What follows is a table of 6 crystals of three elements. The mean nearest-neighbour distance, density and net spin moment per atom given for each were calculated in GPAW 26.7.0 with PBEsol.

| crystal | mean nearest-neighbour distance (Å) | density (g/cm³) | net moment per atom (μB) |
|---|---|---|---|
| TiVBe4 (F-43m) | 2.34 | 3.626 | 0.4 |
| MnCr2S4 (C2/m) | 2.35 | 4.313 | 0.2 |
| Al2CoCu (P4/mmm) | 2.48 | 6.045 | 0.1 |
| MnCdTe2 (P4/mmm) | 2.92 | 7.013 | 1.2 |
| Mn3InN (Pm-3m) | 2.08 | 8.653 | 0.6 |
| Fe3Co4Ni5 (P4/mmm) | 2.46 | 9.041 | 1.4 |

On the whole, the net spin moment per atom is larger where the density is higher. This is a tendency, not a strict law. The tendency does not hold for Al2CoCu and TiVBe4. Here the crystal with the higher density, Al2CoCu (6.045 g/cm³ against 3.626 g/cm³), has the smaller net spin moment per atom: 0.1 μB against 0.4 μB. Of all the crystals in the table, Fe3Co4Ni5 has the highest density, 9.041 g/cm³, and TiVBe4 the lowest, 3.626 g/cm³.